Here are calculated isotopically pure lattice thermal conductivity at 300 K and estimated Vickers hardness for 10 crystals that contain boron. The calculations were done with PBEsol in VASP.

| crystal | structure | lattice thermal conductivity at 300 K, single isotopes (W/(m K)) | estimated Vickers hardness (GPa) |
|---|---|---|---|
| B3SbAsP | Imm2 | 211 | 17.52 |
| B2PN | Pmc2_1 | 159 | 32.82 |
| AlB3As4 | P-43m | 103 | 12.50 |
| AlGa2BN4 | P-42m | 90 | 21.25 |
| B2PN | Pmn2_1 | 82 | 30.93 |
| GaB2As3 | P3m1 | 57 | 11.03 |
| InBSbP | P3m1 | 33 | 7.16 |
| Al2BP3 | P3m1 | 29 | 8.30 |
| AlGaBP3 | P3m1 | 28 | 9.08 |
| AlBSbAs | R3m | 7 | 8.07 |

Where the estimated Vickers hardness is higher, the isotopically pure lattice thermal conductivity at 300 K is usually higher too. One case against the trend: for B2PN (Pmn2_1) the estimated Vickers hardness is 30.93 GPa and the isotopically pure lattice thermal conductivity at 300 K is 82 W/(m K), for B3SbAsP the estimated Vickers hardness is 17.52 GPa and the isotopically pure lattice thermal conductivity at 300 K is 211 W/(m K). The higher estimated Vickers hardness here comes with the lower isotopically pure lattice thermal conductivity at 300 K.

AlGaBP3 and InBSbP likewise do not fit. Of the two, AlGaBP3 has the higher estimated Vickers hardness, 9.08 GPa as opposed to 7.16 GPa, yet I get an isotopically pure lattice thermal conductivity at 300 K of 28 W/(m K) for AlGaBP3, which is lower than the 33 W/(m K) of InBSbP. Mean estimated Vickers hardness: 28.33 GPa for the 3 crystals that contain nitrogen, 10.52 GPa for all others.